Tabulated mean nearest-neighbour distance and density of crystals that contain indium

The table below lists the mean nearest-neighbour distance and density of 13 crystals that contain indium, calculated with PBE in VASP 6.6.1. The calculations say nothing about whether these crystals can all be made. Some of them exist only on paper.

| crystal | structure | mean nearest-neighbour distance (Å) | density (g/cm³) |
|---|---|---|---|
| Al2InBSb4 | P3m1 | 2.5750 | 4.820 |
| In8As3P5 | Pm | 2.5963 | 4.886 |
| InBiF4 | P2_1 | 2.2795 | 4.979 |
| Al2Ga2In4Sb3As5 | Cm | 2.5828 | 4.991 |
| AlGa4In3As8 | Pm | 2.5284 | 5.017 |
| In2Se2S | P-6m2 | 2.6925 | 5.041 |
| In8Sb4As3P | P3m1 | 2.7047 | 5.288 |
| LiMgInNi | F-43m | 2.7483 | 5.319 |
| Mg2In2O5 | C2/m | 2.0946 | 5.371 |
| In2Ge2O7 | Fd-3m | 1.9752 | 6.710 |
| Ba2InReO6 | Fm-3m | 2.2002 | 7.730 |
| InAg4Ge | P-6m2 | 2.8060 | 8.912 |
| InCu2Ag | F-43m | 2.7536 | 9.034 |

Within this set, the density does not follow the mean nearest-neighbour distance in any clear way. LiMgInNi and InCu2Ag differ little in mean nearest-neighbour distance (2.7483 Å and 2.7536 Å) but markedly in density (5.319 g/cm³ and 9.034 g/cm³). Among these crystals, InAg4Ge has the largest mean nearest-neighbour distance, at 2.8060 Å, and In2Ge2O7 the smallest, at 1.9752 Å.